Band gap, effective electron mass and mean nearest-neighbour distance of crystals that contain indium

Here we list band gap, effective electron mass and mean nearest-neighbour distance for 7 crystals that contain indium. The calculations used SCAN and were run in VASP.

```
crystal,band gap (eV),electron mass (mₑ),mean nearest-neighbour distance (Å)
InAlSb2 (R3m),0.58,0.041,2.7072
AlInP2 (P3m1),1.75,0.364,2.4104
ScGaInN3 (P3m1),2.03,0.404,2.2098
ScInN2 (P-4m2),1.56,0.275,2.1216
KInF4 (I-4m2),4.82,0.709,2.1033
ScInO3 (Pna2_1),3.26,0.381,2.0895
In6WO12 (R-3),2.60,0.263,2.0195
```

The table shows a trend. Where the effective electron mass is larger, the band gap is mostly larger. Compare AlInP2 and In6WO12. AlInP2 has the larger effective electron mass, 0.364 mₑ against 0.263 mₑ. But its band gap is smaller, 1.75 eV against 2.60 eV.